The table below lists the formation energy and band gap of 16 crystals of space group R-3. All values were calculated with r2SCAN in GPAW.

```
crystal	formation energy (eV/atom)	band gap (eV)
Y3ScO6	-3.897	5.2
CaTiO3	-3.377	4.1
NaSbO3	-1.817	3.7
CdTiO3	-2.528	3.5
Mg6TeSeO12	-2.233	3.5
LaTaSn2O6	-2.457	2.9
ZrMnO3	-2.947	2.8
CaHgC2O6	-1.754	2.7
TaPb2BiO6	-1.878	2.2
TiCoO3	-2.449	1.0
TaNbAl10	-0.243	0.0
Al10CuMo	-0.058	0.0
La3Pt2	-1.049	0.0
TaAl10Cu	-0.059	0.0
TiNbAl10	-0.242	0.0
Pd3PtAs8	-0.412	0.0
```

At -0.058 eV/atom, Al10CuMo tops the table in formation energy, while Y3ScO6 sits at the bottom with -3.897 eV/atom. The band gap mostly runs against the formation energy. Crystals whose formation energy is higher generally show a smaller band gap. NaSbO3 runs against this trend. Its formation energy is higher than that of ZrMnO3 (-1.817 eV/atom against -2.947 eV/atom), yet its band gap is larger (3.7 eV against 2.8 eV).